Calculations with VASP at the r2SCAN+rVV10 level supply the formation energy, volume per atom and density of the 10 crystals that contain zirconium assembled in the table. Only the mean atomic mass is independent of the calculations, being determined by the formula alone.

| crystal | structure | formation energy (eV/atom) | volume per atom (Å³) | density (g/cm³) | mean atomic mass (u) |
|---|---|---|---|---|---|
| ZrNi4Sn | F-43m | −0.384 | 13.39 | 9.2 | 74 |
| ZrHf3Al2C2 | P3m1 | −0.806 | 16.62 | 8.8 | 88 |
| ZrMoN2 | P-3m1 | −1.058 | 11.04 | 8.1 | 54 |
| ZrHfSe4 | P2/m | −1.565 | 25.45 | 6.4 | 98 |
| Zr3C2 | R-3m | −0.909 | 15.63 | 6.3 | 60 |
| ZrNbGe2O8 | I-4m2 | −2.470 | 11.73 | 5.4 | 38 |
| ZrHfS4 | P3m1 | −1.870 | 22.81 | 4.8 | 66 |
| ZrWO5 | I4mm | −2.728 | 19.52 | 4.3 | 51 |
| ZrSiC2 | R3m | 0.303 | 14.03 | 4.2 | 36 |
| ZrTiAl6 | P4/nmm | −0.484 | 16.30 | 3.8 | 38 |

ZrTiAl6 has the lowest density in the table, 3.8 g/cm³, whereas that of ZrNi4Sn, 9.2 g/cm³, is the highest. The data suggest that the mean atomic mass is generally higher in crystals whose density is higher. A counterexample is provided by ZrNi4Sn, whose density is higher than that of ZrHfSe4 (9.2 g/cm³ against 6.4 g/cm³) while its mean atomic mass is lower (74 u against 98 u). The heavier atoms of ZrHfSe4 are more than offset by the larger space each occupies, 25.45 Å³ compared with 13.39 Å³ for ZrNi4Sn, and this is why ZrHfSe4 is the less dense of the two. With almost matching densities of 6.4 g/cm³ and 6.3 g/cm³, ZrHfSe4 and Zr3C2 nonetheless differ distinctly in mean atomic mass (98 u versus 60 u).